This memo covers 14 crystals of space group I4/mmm. Their elastic constant C33, elastic constant C13, elastic constant C12 and volume per atom come from r2SCAN calculations run in GPAW and are given in the table that follows.

| crystal | C33 (GPa) | C13 (GPa) | C12 (GPa) | volume per atom (Å³) |
|---|---|---|---|---|
| NbP2 | 436 | 69.84 | 87.45 | 14.39 |
| Li2NiH4 | 78 | 5.82 | 3.91 | 8.39 |
| NbSi2 | 413 | 102.89 | 136.56 | 14.68 |
| C | 1258 | 55.33 | 179.26 | 5.94 |
| CaC2 | 236 | 18.72 | 31.50 | 15.98 |
| WSi2 | 573 | 96.81 | 116.05 | 13.48 |
| TiH2 | 167 | 128.61 | 117.04 | 7.11 |
| NbAs2 | 282 | 73.83 | 99.88 | 16.73 |
| BaLi2Se2 | 72 | 22.21 | 8.63 | 23.35 |
| Si | 199 | 44.45 | 58.83 | 21.35 |
| BaCu2Se2 | 100 | 43.74 | 22.00 | 21.64 |
| Al2Ru | 299 | 119.47 | 117.56 | 13.79 |
| Li2PdH4 | 69 | 6.91 | 5.87 | 9.43 |
| SrC2 | 186 | 15.87 | 32.54 | 19.11 |

The table shows a positive tendency between elastic constant C12 and elastic constant C13. A higher elastic constant C12 mostly comes with a higher elastic constant C13. C and WSi2 go against this tendency. The elastic constant C12 of C (179.26 GPa) is higher than that of WSi2 (116.05 GPa), yet its elastic constant C13 (55.33 GPa) is lower than the elastic constant C13 of WSi2 (96.81 GPa). A second exception is NbSi2, which has a higher elastic constant C12 than TiH2 (136.56 GPa against 117.04 GPa), yet its elastic constant C13 is lower than that of TiH2 (102.89 GPa against 128.61 GPa).